For each of 21 fluorine-doped crystals, the table gives the change in volume per atom, distance to the site's neighbours and maximum gap near the Fermi level as calculated with r2SCAN in the unnamed plane-wave code.

| crystal | crystal structure | defect | change in volume (%) | mean distance to neighbours (Å) | max. gap near the Fermi level (eV) |
|---|---|---|---|---|---|
| HfO2 | Pbca | F-doped, cell of 48 atoms | 0.54 | 2.310 | 4.5 |
| Ba2LaTaO6 | R-3 | F-doped, cell of 30 atoms | 0.80 | 2.275 | 4.3 |
| La4Zr3HfO14 | R-3m | F-doped, cell of 44 atoms | -0.10 | 2.255 | 3.0 |
| MgZnO2 | P4/mmm | F-doped, cell of 32 atoms | 2.83 | 2.236 | 2.0 |
| Nb2Cu3O8 | P-1 | F-doped, cell of 26 atoms | 0.90 | 2.222 | 1.2 |
| MgSc2GeO6 | P2_1/c | F-doped, cell of 40 atoms | 2.04 | 2.204 | 3.5 |
| TaNO | P2_1/c | F-doped, cell of 24 atoms | 0.57 | 2.183 | 2.3 |
| FeSbO4 | Cmmm | F-doped, cell of 24 atoms | 1.71 | 2.169 | 1.1 |
| TiNiO3 | R-3 | F-doped, cell of 40 atoms | 0.72 | 2.151 | 1.9 |
| Ba2LaRuO6 | P-1 | F-doped, cell of 40 atoms | 0.37 | 2.135 | 0.8 |
| Al2Ga2GeO8 | C2/m | F-doped, cell of 26 atoms | 2.73 | 2.131 | 3.2 |
| Ga2O3 | C2/m | F-doped, cell of 30 atoms | 2.47 | 2.092 | 2.7 |
| Ba3SrMo4O16 | P1 | F-doped, cell of 48 atoms | -0.21 | 2.048 | 3.1 |
| KClO3 | P2_1/m | F-doped, cell of 40 atoms | 0.44 | 2.038 | 2.5 |
| Zr2HfTiO8 | I-42m | F-doped, cell of 24 atoms | 0.52 | 2.035 | 3.4 |
| CrIn2TeO8 | Cmmm | F-doped, cell of 24 atoms | 0.90 | 2.013 | 0.6 |
| SiO2 | P4_2/mnm | F-doped, cell of 24 atoms | 4.53 | 1.986 | 4.9 |
| TiO2 | P3_121 | F-doped, cell of 27 atoms | 0.92 | 1.941 | 3.8 |
| VAg3O4 | C2/c | F-doped, cell of 32 atoms | 1.42 | 1.829 | 0.9 |
| AlHO2 | Pa-3 | F-doped, cell of 32 atoms | 7.13 | 1.532 | 4.1 |
| CaCO3 | R-3c | F-doped, cell of 40 atoms | 0.32 | 1.528 | 4.5 |

Sorting by change in volume per atom does not bring the values of distance to the site's neighbours into any recognizable order.